## Computed formation energy and net spin moment per atom for crystals with the spinel structure

We ran PBEsol in VASP on 12 crystals with the spinel structure. What came out is the formation energy and net spin moment per atom you see in the table. Everything is calculated except the mean atomic mass. That one you read off the formula.

```
crystal,formation energy (eV/atom),mean atomic mass (u),net moment per atom (μB)
CaTi2S4,-1.45,37.72,0.252
CaMn2Se4,-0.66,66.55,1.143
Cr2CdSe4,-0.50,76.04,0.857
LiMn2O4,-1.95,25.83,0.714
TiCo2O4,-1.73,32.82,0.857
Fe2GeC4,1.06,33.19,0.368
CrIn2O4,-1.43,49.38,0.000
LiCu2F4,-1.72,30.00,0.143
Co2CuO4,-1.07,35.06,0.140
In2CuO4,-1.23,51.03,0.143
MgNi2O4,-1.39,29.38,0.286
CaCr2O4,-2.31,29.72,0.857
```

Now compare the formation energy with the mean atomic mass. A higher formation energy mostly comes with a higher mean atomic mass. Here's an exception. The formation energy of Fe2GeC4, 1.06 eV/atom, is higher than the -1.23 eV/atom of In2CuO4. Even so, the mean atomic mass of Fe2GeC4 is lower: 33.19 u, where In2CuO4 has 51.03 u. For the formation energy, the two ends are Fe2GeC4 at 1.06 eV/atom and CaCr2O4 at -2.31 eV/atom.